Calculated work function, net spin moment per atom and density of states near the Fermi level for single layers

For this report, 8 single layers were studied. Their work function, net spin moment per atom and density of states near the Fermi level, as calculated with PBEsol in GPAW 26.7.0, are shown in the table.

```json
[
  {"crystal": "FeBiSbTe4", "work function (eV)": 4.373, "net moment per atom (μB)": 0.5, "DOS within 0.2 eV of the Fermi level (states/eV per atom)": 0.78},
  {"crystal": "MgFeBr3Cl", "work function (eV)": 5.108, "net moment per atom (μB)": 0.7, "DOS within 0.2 eV of the Fermi level (states/eV per atom)": 0.65},
  {"crystal": "MnFeTe2", "work function (eV)": 4.386, "net moment per atom (μB)": 1.0, "DOS within 0.2 eV of the Fermi level (states/eV per atom)": 0.61},
  {"crystal": "ZrTaMoTe6", "work function (eV)": 4.679, "net moment per atom (μB)": 0.0, "DOS within 0.2 eV of the Fermi level (states/eV per atom)": 0.60},
  {"crystal": "MnFeP2O6", "work function (eV)": 5.939, "net moment per atom (μB)": 0.9, "DOS within 0.2 eV of the Fermi level (states/eV per atom)": 0.47},
  {"crystal": "TaCrTe4", "work function (eV)": 4.635, "net moment per atom (μB)": 0.4, "DOS within 0.2 eV of the Fermi level (states/eV per atom)": 0.36},
  {"crystal": "FeCuO4", "work function (eV)": 7.839, "net moment per atom (μB)": 0.4, "DOS within 0.2 eV of the Fermi level (states/eV per atom)": 0.35},
  {"crystal": "Hf3VS8", "work function (eV)": 5.874, "net moment per atom (μB)": 0.1, "DOS within 0.2 eV of the Fermi level (states/eV per atom)": 0.34}
]
```

In most cases, a crystal with a higher density of states near the Fermi level has a smaller work function. An exception is MgFeBr3Cl: its density of states near the Fermi level is higher than that of TaCrTe4 (0.65 states/eV per atom against 0.36 states/eV per atom), yet its work function is larger (5.108 eV against 4.635 eV). Of the crystals in the table, FeBiSbTe4 has the highest density of states near the Fermi level, at 0.78 states/eV per atom, and Hf3VS8 has the lowest density of states near the Fermi level, at 0.34 states/eV per atom.